The following table gives calculated values of maximum gap near the Fermi level and maximum shift of a host atom for 11 lithium vacancies. The calculations were carried out in GPAW at the PBE level.

| crystal | crystal structure | defect | max. gap near the Fermi level (eV) | max. shift of a host atom (Å) |
|---|---|---|---|---|
| Li5TiP3 | C2/c | Li vacancy (site 2 of 3), cell of 35 atoms | 0.71 | 0.283 |
| LiGaSeS | P3m1 | Li vacancy, cell of 35 atoms | 0.89 | 0.217 |
| LiGaS2 | R3m | Li vacancy, cell of 27 atoms | 0.40 | 0.216 |
| Li3As | Fm-3m | Li vacancy (next to 8 Li), cell of 63 atoms | 1.18 | 0.183 |
| Li2S | Immm | Li vacancy, +3.6% biaxial strain in the (110) plane, cell of 23 atoms | 3.42 | 0.173 |
| NaLiS2 | P3m1 | Li vacancy (site 3 of 4), cell of 47 atoms | 0.96 | 0.159 |
| LiH | rock salt | Li vacancy, cell of 53 atoms | 3.09 | 0.126 |
| LiBr | I4/mmm | Li vacancy, +2% biaxial strain in the (001) plane, cell of 31 atoms | 4.85 | 0.111 |
| LiYS2 | R-3m | Li vacancy, cell of 27 atoms | 2.05 | 0.083 |
| LiBeAs | P4/nmm | Li vacancy, cell of 47 atoms | 1.07 | 0.080 |
| LiI | wurtzite | Li vacancy, −1.2% biaxial strain in the (0001) plane, cell of 35 atoms | 4.32 | 0.054 |

Within the table, the Li vacancy in Li5TiP3 has the largest maximum shift of a host atom, at 0.283 Å, while the Li vacancy in LiI has the smallest, at 0.054 Å. Crystals with a larger maximum gap near the Fermi level tend to have a smaller maximum shift of a host atom, although the trend is not strict. Not all crystals follow the trend, as the Li vacancy in Li2S and the Li vacancy in LiBeAs show. The maximum gap near the Fermi level is larger for the Li vacancy in Li2S (3.42 eV versus 1.07 eV), but the maximum shift of a host atom of the Li vacancy in Li2S, 0.173 Å, is larger than that of the Li vacancy in LiBeAs, 0.080 Å.